The values in this table were calculated, not taken from elsewhere: maximum shift of a host atom and outward shift of the neighbours for 16 point defects in crystals that contain nickel, from PET-OMat-S runs in UPET.

| crystal | crystal structure | defect | max. shift of a host atom (Å) | mean outward shift of neighbours (Å) |
|---|---|---|---|---|
| NiN2O6 | Pa-3 | N vacancy, cell of 35 atoms | 1.26 | -0.389 |
| LaMgNi4 | F-43m | Mg vacancy, cell of 23 atoms | 0.34 | 0.022 |
| LuNi4Sn | F-43m | Sn vacancy, cell of 23 atoms | 0.33 | -0.020 |
| HfNiGe | half-Heusler | Ni vacancy, cell of 23 atoms | 0.18 | -0.069 |
| NbNiSi | half-Heusler | Ni-on-Nb antisite, cell of 24 atoms | 0.13 | 0.061 |
| TaNiSi | half-Heusler | Si vacancy, cell of 23 atoms | 0.12 | 0.081 |
| ZnNi2Ge | Heusler | Ge vacancy, cell of 31 atoms | 0.12 | 0.079 |
| Al2Ni | CdI2 type | Ni vacancy, cell of 26 atoms | 0.10 | -0.094 |
| Cr2CoNiSb2 | R3m | Co vacancy, cell of 23 atoms | 0.09 | -0.060 |
| NiW | P4/mmm | Ni vacancy, cell of 31 atoms | 0.09 | -0.011 |
| Fe6NiPt | Fm-3m | Pt vacancy, cell of 31 atoms | 0.08 | -0.079 |
| Hf2NiPtGe2 | P-4m2 | Ni-on-Pt antisite, cell of 24 atoms | 0.07 | -0.069 |
| MnFeNiPt | P4mm | Pt vacancy, cell of 31 atoms | 0.07 | -0.049 |
| ZnNi | P4/mmm | Zn vacancy, +3% biaxial strain in the (001) plane, cell of 31 atoms | 0.04 | -0.035 |
| AlGaNi2 | Heusler | Ga vacancy, cell of 31 atoms | 0.04 | -0.012 |
| MnCoNi6 | P4/mmm | Ni-on-Co antisite, cell of 32 atoms | 0.01 | 0.008 |

Of all the crystals in the table, the N vacancy in NiN2O6 came out with the largest maximum shift of a host atom, 1.26 Å, while the Ni-on-Co antisite in MnCoNi6 came out with the smallest maximum shift of a host atom, 0.01 Å. The maximum shift of a host atom did not follow the outward shift of the neighbours in any clear way here.